### Formation energy, mean nearest-neighbour distance and density of crystals that contain hafnium

Below are the formation energy, mean nearest-neighbour distance and density of 12 crystals that contain hafnium. We calculated them with r2SCAN, using the unnamed code. Unlike the other values, the mean atomic mass is simply worked out from the formula.

\begin{tabular}{lrrrr}
\hline
crystal & formation energy (eV/atom) & mean atomic mass (u) & mean nearest-neighbour distance (Å) & density (g/cm³) \\
\hline
HfZnPd6 (P4/mmm) & -0.617 & 110.3 & 2.75 & 12.0 \\
HfTiMo2N4 (P2/m) & -1.062 & 59.3 & 2.17 & 9.5 \\
Hf5TiTe6 (P-62m) & -0.754 & 142.2 & 2.86 & 10.2 \\
Hf2CuPt (P4/mmm) & -0.588 & 153.9 & 2.82 & 14.7 \\
ZrHf3CN3 (Amm2) & -1.759 & 85.1 & 2.26 & 11.8 \\
Li2HfWO6 (P4/m) & -2.660 & 47.2 & 2.02 & 6.8 \\
Zr2Hf2TaNbN6 (Amm2) & -1.638 & 74.8 & 2.21 & 10.8 \\
HfMo2N3 (Cm) & -0.867 & 68.7 & 2.18 & 10.7 \\
HfPtGe2 (Pmn2\_1) & -0.518 & 129.7 & 2.62 & 12.0 \\
ZrHf3N4 (Pmmm) & -1.898 & 85.3 & 2.25 & 12.1 \\
HfTaWC3 (Imm2) & -0.583 & 96.6 & 2.22 & 14.3 \\
HfCuN2 (I4\_1/amd) & -0.845 & 67.5 & 2.13 & 9.8 \\
\hline
\end{tabular}

- The highest formation energy belongs to HfPtGe2, with −0.518 eV/atom. The lowest formation energy belongs to Li2HfWO6, with −2.660 eV/atom.
- Here mean atomic mass and formation energy mostly rise together. A higher mean atomic mass usually comes with a higher formation energy.
- ZrHf3N4 is an exception. Its mean atomic mass is higher than that of HfCuN2 (85.3 u against 67.5 u). Yet its formation energy is lower: −1.898 eV/atom against −0.845 eV/atom.
- The mean formation energy is −1.765 eV/atom for the 3 crystals that contain zirconium, and −0.944 eV/atom for the rest.